The table below lists the volume per atom, maximum zone-centre phonon frequency without LO shift and minimum optical phonon frequency of 11 crystals that contain oxygen, calculated with PET-OMat-S in UPET.

| crystal | structure | volume per atom (Å³) | max. phonon at Γ, no LO shift (cm⁻¹) | min. optical phonon at Γ (cm⁻¹) |
|---|---|---|---|---|
| W3SeO12 | P4 | 13.136 | 1030 | −59.58 |
| TaSbO5 | I4mm | 18.871 | 986 | −146.11 |
| Mg2ScVO6 | Cc | 12.060 | 818 | 83.06 |
| NaLaHf2O6 | I-42m | 13.468 | 805 | −121.34 |
| MgCu2WO6 | R3 | 10.890 | 739 | −100.67 |
| HfNbO4 | P2_12_12 | 12.400 | 698 | 97.12 |
| CoPdO2 | R-3m | 10.506 | 684 | 156.61 |
| CoAgO2 | P6_3/mmc | 11.159 | 655 | 42.02 |
| MgSnO3 | R3c | 11.576 | 641 | 176.42 |
| MgCuO2 | P3m1 | 11.269 | 553 | 98.37 |
| MgMnO2 | R-3m | 10.561 | 510 | 180.11 |

A higher minimum optical phonon frequency tends to come with a lower maximum zone-centre phonon frequency without LO shift in this table. W3SeO12 and NaLaHf2O6 go against this: W3SeO12 has a minimum optical phonon frequency of −59.58 cm⁻¹ and NaLaHf2O6 one of −121.34 cm⁻¹, but the maximum zone-centre phonon frequency without LO shift is 1030 cm⁻¹ for W3SeO12 and 805 cm⁻¹ for NaLaHf2O6, so that of W3SeO12 is higher. For the 5 crystals that contain magnesium, the mean maximum zone-centre phonon frequency without LO shift is 652 cm⁻¹, while the other crystals average 810 cm⁻¹. A quick guide to reading the table: any frequency listed with a minus sign is really imaginary, and an imaginary frequency tells us the structure isn't stable in this form.